Calculations with PBE in GPAW were carried out for 10 crystals of three elements. The table gives the resulting volume per atom, formation energy and density of states near the Fermi level. Unlike the other columns, the mean atomic mass is derived from the formula alone and was not calculated. Calculations with PBE commonly produce slightly enlarged volumes and, as a consequence, slightly low densities.

\begin{tabular}{lrrrr}
\hline
crystal & mean atomic mass (u) & volume per atom (Å³) & formation energy (eV/atom) & DOS within 0.2 eV of the Fermi level (states/eV per atom) \\
\hline
TiTaIr4 (F-43m) & 166 & 16.04 & -0.290 & 1.3 \\
CuAu3Sn4 (P2/m) & 141 & 22.74 & -0.147 & 0.4 \\
InAgSn2 (C2/m) & 115 & 25.27 & 0.061 & 0.4 \\
Ag3Pd3Sn2 (Pmm2) & 110 & 17.71 & -0.236 & 0.4 \\
Ag4AsI (I4/mmm) & 106 & 23.93 & 0.253 & 0.4 \\
AlNi2W (Heusler) & 82 & 12.92 & -0.157 & 0.7 \\
BaSiGe (R3m) & 79 & 29.07 & -0.302 & 0.3 \\
Al2NiRu (P2\_1) & 53 & 13.39 & -0.533 & 0.5 \\
NiRu2Si6 (P-3m1) & 48 & 14.65 & -0.298 & 0.4 \\
MnNiO2 (I4\_1/amd) & 36 & 10.06 & -0.859 & 0.6 \\
\hline
\end{tabular}

As a rule, the crystals whose volume per atom is larger are those whose density of states near the Fermi level is lower. The tendency is not without exceptions. The tendency does not hold for TiTaIr4 and Al2NiRu: with 16.04 Å³ the volume per atom of TiTaIr4 is larger than the 13.39 Å³ of Al2NiRu, while the density of states near the Fermi level of TiTaIr4, 1.3 states/eV per atom, is higher than that of Al2NiRu, 0.5 states/eV per atom.